The formation energy and band gap shown here for 7 crystals of space group R-3m that contain fluorine come from r2SCAN calculations run in VASP.

| crystal | formation energy (eV/atom) | band gap (eV) |
|---|---|---|
| YOF | -4.262 | 5.497 |
| SrPbF4 | -3.457 | 4.975 |
| ScAuF4 | -2.846 | 0.843 |
| RbBiF4 | -2.764 | 5.220 |
| MnTl4SnF12 | -2.448 | 2.814 |
| NaHgF2 | -1.939 | 0.000 |
| CuAsF4 | -1.578 | 0.834 |

Band gap and formation energy tend to move in opposite directions here: a higher formation energy mostly comes with a smaller band gap. RbBiF4 and SrPbF4 go against this tendency. The formation energy of RbBiF4 is higher (-2.764 eV/atom against -3.457 eV/atom), but its band gap is larger (5.220 eV against 4.975 eV).